This table gives calculated minimum optical phonon frequency, mean nearest-neighbour distance and maximum zone-centre phonon frequency without LO shift of 15 crystals of space group I4/mmm. The calculations were done with SevenNet-0 in SevenNet.

```
crystal,min. optical phonon at Γ (cm⁻¹),mean nearest-neighbour distance (Å),"max. phonon at Γ, no LO shift (cm⁻¹)"
Nd2PdO4,-192.0,2.1125,707
Nd2ZnO4,-130.5,2.1277,681
Ca3Ru2O7,-145.0,2.0810,639
Sr2HfO4,46.4,2.1731,592
LuRu2Si2,67.4,2.5267,394
MnAl4Pt,-90.7,2.5169,324
TiAl2Co,-95.9,2.6331,314
Mg2HgSn2S5,-29.8,2.6240,302
Ba3SeO2,-106.8,2.7283,291
Al8Co,97.0,2.6759,289
Ni5Au3,-50.1,2.6405,219
CoNi2Ge6,58.9,2.4652,215
CoRu8,-73.7,2.6392,207
Na3BrCl2,58.1,2.8453,165
BaAg2Se2,41.6,2.9240,145
```

No crystal in the table exceeds the mean nearest-neighbour distance of BaAg2Se2, 2.9240 Å, and none falls below that of Ca3Ru2O7, 2.0810 Å. Crystals with larger mean nearest-neighbour distances mostly have lower maximum zone-centre phonon frequencies without LO shift. TiAl2Co and CoNi2Ge6 go against this. TiAl2Co has the larger mean nearest-neighbour distance (2.6331 Å against 2.4652 Å), yet its maximum zone-centre phonon frequency without LO shift, 314 cm⁻¹, is higher than that of CoNi2Ge6, 215 cm⁻¹. Any negative value among the phonon frequencies marks an imaginary mode, which indicates that the structure is not stable in this arrangement.